### A look at formation energy, mean nearest-neighbour distance and minimum optical phonon frequency in crystals that contain indium

Calculations with HSE06, run in VASP 6.6.1, supplied the formation energy, mean nearest-neighbour distance and minimum optical phonon frequency of the 7 crystals that contain indium collected in the table below.

| crystal | structure | formation energy (eV/atom) | mean nearest-neighbour distance (Å) | min. optical phonon at Γ (cm⁻¹) |
|---|---|---|---|---|
| MgInSb | half-Heusler | 0.10 | 3.0583 | 93 |
| InSiCN | P3m1 | −0.10 | 1.8916 | 166 |
| ScInS2 | R-3m | −1.44 | 2.7371 | 46 |
| MgZrInIr | F-43m | −0.64 | 2.8485 | 131 |
| InBN2 | R3m | 0.15 | 1.6993 | 148 |
| ScInN2 | P4/nmm | −0.92 | 2.2424 | 120 |
| InSbF6 | R-3 | −2.29 | 2.0360 | 19 |

InSbF6 has the lowest minimum optical phonon frequency in the table (19 cm⁻¹), and InSiCN the highest (166 cm⁻¹). In most cases, the crystals with the higher formation energy are also the ones with the higher minimum optical phonon frequency. MgInSb and MgZrInIr go against the tendency: MgInSb has the higher formation energy of the two (0.10 eV/atom against −0.64 eV/atom), while its minimum optical phonon frequency is lower (93 cm⁻¹ against 131 cm⁻¹). Among the 3 entries that contain nitrogen, the mean minimum optical phonon frequency is 145 cm⁻¹, while for the others it is 72 cm⁻¹.